Each of the 8 crystals of two elements in the table was calculated with PBEsol using VASP, and the columns give their effective hole mass, effective electron mass and band gap.

```
crystal  structure  hole mass (mₑ)  electron mass (mₑ)  band gap (eV)
Ba3Sn2    P4_32_12            0.89                 0.8          0.420
CsAu     CsCl type            0.14                 0.2          0.766
TlF      CsCl type            0.21                 0.2          1.060
Nb2O5         Pmm2            1.90                 0.6          1.365
B6Sb          R-3m            0.52                 0.2          1.998
SrO      CsCl type            0.71                 0.5          2.660
As2O3         Fdd2            1.32                 1.2          3.495
MgF2      fluorite            1.96                 0.5          6.274
```

On the whole, the effective hole mass is larger where the effective electron mass is larger. The trend does not hold for Ba3Sn2 and MgF2. With 0.8 mₑ, Ba3Sn2 has the larger effective electron mass (against 0.5 mₑ for MgF2), but its effective hole mass is smaller: 0.89 mₑ against 1.96 mₑ. Of the crystals listed, MgF2 has the largest effective hole mass, 1.96 mₑ, and CsAu the smallest, 0.14 mₑ.